This table covers 17 crystals of space group P4/mmm that contain oxygen. The columns give maximum zone-centre phonon frequency without LO shift, minimum optical phonon frequency and volume per atom, calculated with MACE-MPA-0+D3(BJ) in MACE 0.3.16. The mean atomic mass comes from the formula, not from the calculations.

```json
[
  {"crystal": "TiPbTeO2", "max. phonon at Γ, no LO shift (cm⁻¹)": 316, "min. optical phonon at Γ (cm⁻¹)": -441.2, "volume per atom (Å³)": 18.048, "mean atomic mass (u)": 82.93},
  {"crystal": "Ce3ZrO8", "max. phonon at Γ, no LO shift (cm⁻¹)": 602, "min. optical phonon at Γ (cm⁻¹)": 63.5, "volume per atom (Å³)": 12.783, "mean atomic mass (u)": 53.30},
  {"crystal": "TaNbTl2O6", "max. phonon at Γ, no LO shift (cm⁻¹)": 692, "min. optical phonon at Γ (cm⁻¹)": -199.0, "volume per atom (Å³)": 13.546, "mean atomic mass (u)": 77.86},
  {"crystal": "Ba3Zr2SnO9", "max. phonon at Γ, no LO shift (cm⁻¹)": 721, "min. optical phonon at Γ (cm⁻¹)": 69.2, "volume per atom (Å³)": 14.929, "mean atomic mass (u)": 57.14},
  {"crystal": "Ba3Hf2SnO9", "max. phonon at Γ, no LO shift (cm⁻¹)": 726, "min. optical phonon at Γ (cm⁻¹)": 68.7, "volume per atom (Å³)": 14.547, "mean atomic mass (u)": 68.78},
  {"crystal": "NaZr2BiO6", "max. phonon at Γ, no LO shift (cm⁻¹)": 791, "min. optical phonon at Γ (cm⁻¹)": -174.2, "volume per atom (Å³)": 14.210, "mean atomic mass (u)": 51.04},
  {"crystal": "NaLaTi2O6", "max. phonon at Γ, no LO shift (cm⁻¹)": 805, "min. optical phonon at Γ (cm⁻¹)": 56.5, "volume per atom (Å³)": 11.743, "mean atomic mass (u)": 35.36},
  {"crystal": "Mg2TaAlO6", "max. phonon at Γ, no LO shift (cm⁻¹)": 819, "min. optical phonon at Γ (cm⁻¹)": -184.7, "volume per atom (Å³)": 11.343, "mean atomic mass (u)": 35.25},
  {"crystal": "BaSr2Hf3O9", "max. phonon at Γ, no LO shift (cm⁻¹)": 823, "min. optical phonon at Γ (cm⁻¹)": 19.6, "volume per atom (Å³)": 14.192, "mean atomic mass (u)": 66.14},
  {"crystal": "CaSc2HfO6", "max. phonon at Γ, no LO shift (cm⁻¹)": 834, "min. optical phonon at Γ (cm⁻¹)": -257.5, "volume per atom (Å³)": 12.472, "mean atomic mass (u)": 40.45},
  {"crystal": "CaZrAl2O6", "max. phonon at Γ, no LO shift (cm⁻¹)": 843, "min. optical phonon at Γ (cm⁻¹)": -198.3, "volume per atom (Å³)": 9.781, "mean atomic mass (u)": 28.13},
  {"crystal": "SrCaHf2O6", "max. phonon at Γ, no LO shift (cm⁻¹)": 847, "min. optical phonon at Γ (cm⁻¹)": -134.2, "volume per atom (Å³)": 13.789, "mean atomic mass (u)": 58.07},
  {"crystal": "ZrAl2PbO6", "max. phonon at Γ, no LO shift (cm⁻¹)": 850, "min. optical phonon at Γ (cm⁻¹)": -223.4, "volume per atom (Å³)": 10.307, "mean atomic mass (u)": 44.84},
  {"crystal": "BaZrAl2O6", "max. phonon at Γ, no LO shift (cm⁻¹)": 851, "min. optical phonon at Γ (cm⁻¹)": -213.5, "volume per atom (Å³)": 10.641, "mean atomic mass (u)": 37.85},
  {"crystal": "BaSc2HfO6", "max. phonon at Γ, no LO shift (cm⁻¹)": 861, "min. optical phonon at Γ (cm⁻¹)": -251.6, "volume per atom (Å³)": 13.027, "mean atomic mass (u)": 50.17},
  {"crystal": "KScHf2O6", "max. phonon at Γ, no LO shift (cm⁻¹)": 872, "min. optical phonon at Γ (cm⁻¹)": -312.8, "volume per atom (Å³)": 13.266, "mean atomic mass (u)": 53.70},
  {"crystal": "HfAl2SnO6", "max. phonon at Γ, no LO shift (cm⁻¹)": 875, "min. optical phonon at Γ (cm⁻¹)": -172.9, "volume per atom (Å³)": 10.157, "mean atomic mass (u)": 44.72}
]
```

Where the mean atomic mass is higher, the volume per atom is mostly larger too. TaNbTl2O6 and Ba3Zr2SnO9 break the trend. The mean atomic mass is higher for TaNbTl2O6 (77.86 u) than for Ba3Zr2SnO9 (57.14 u). The volume per atom is smaller for TaNbTl2O6 (13.546 Å³) than for Ba3Zr2SnO9 (14.929 Å³). Of the crystals in the table, 5 contain aluminium. Mean volume per atom of this group: 10.446 Å³. Mean volume per atom of the others: 13.879 Å³. The volume per atom is largest for TiPbTeO2 (18.048 Å³) and smallest for CaZrAl2O6 (9.781 Å³). Phonon frequencies follow. By convention, imaginary frequencies appear with a negative sign. A structure with an imaginary frequency is not stable in this form. The calculations say nothing about whether each crystal can be made. Some of them exist only on paper.